The band gaps of 13 crystals of four elements were computed in VASP at the G0W0@PBE level and are listed here. The geometries used here were relaxed with LDA in an earlier step. Unlike the other columns, the mean atomic mass follows directly from the formula.

\begin{tabular}{lrrr}
\hline
crystal & structure & band gap (eV) & mean atomic mass (u) \\
\hline
Ba2ZrSnO6 & Fm-3m & 6.097 & 58 \\
KLaHf2O6 & Pmm2 & 5.414 & 63 \\
NaLiNb2O6 & R3 & 4.623 & 31 \\
Ba2HfTiO6 & P4mm & 4.220 & 60 \\
Sr2ZrTiO6 & Fm-3m & 4.194 & 41 \\
Ba2ZrTiO6 & Fm-3m & 3.919 & 51 \\
BaSrTi2O6 & Fm-3m & 3.350 & 42 \\
Ba2ScTaO6 & P4/mmm & 2.453 & 60 \\
NaTaSO2 & P4/mmm & 2.339 & 54 \\
K2SnAs2S6 & P-3 & 2.313 & 49 \\
Zn3CdSe3S & R3m & 2.178 & 72 \\
YScAl2N4 & P2/m & 1.459 & 30 \\
ZrHfNi2Sn2 & R3m & 0.882 & 104 \\
\hline
\end{tabular}

Sorting by the mean atomic mass leaves the band gap without a clear pattern.